Results for crystals that contain sulfur: band gap and volume per atom

The table lists the band gap and volume per atom of 11 crystals that contain sulfur, which we calculate with r2SCAN in the unnamed plane-wave code. The mean atomic mass does not come from the calculations. It follows from the formula.

```
crystal	structure	mean atomic mass (u)	band gap (eV)	volume per atom (Å³)
Zn3CdSeS3	Amm2	60.5	1.61	21.731
Sc4SeS2O3	C2	37.1	1.43	16.325
Pb2Se3S	R-3m	113.9	0.00	28.923
MoSnS4	I-4	57.1	0.22	29.017
Mg2ZnHgS4	I-42m	55.4	2.19	22.578
GeS2	P6_222	45.6	1.28	29.178
HfZnAu2S4	I-42m	95.8	1.34	22.337
In3BiS6	P2_1/m	74.6	1.99	24.060
ZnCuS2	P-4m2	48.3	0.00	18.387
Nb2SeS	Pmm2	74.2	0.00	16.835
SrS3	Aea2	46.0	1.32	25.177
```

GeS2 has the largest volume per atom in the table (29.178 Å³), and Sc4SeS2O3 has the smallest volume per atom (16.325 Å³). We find no clear connection between the volume per atom and the band gap here.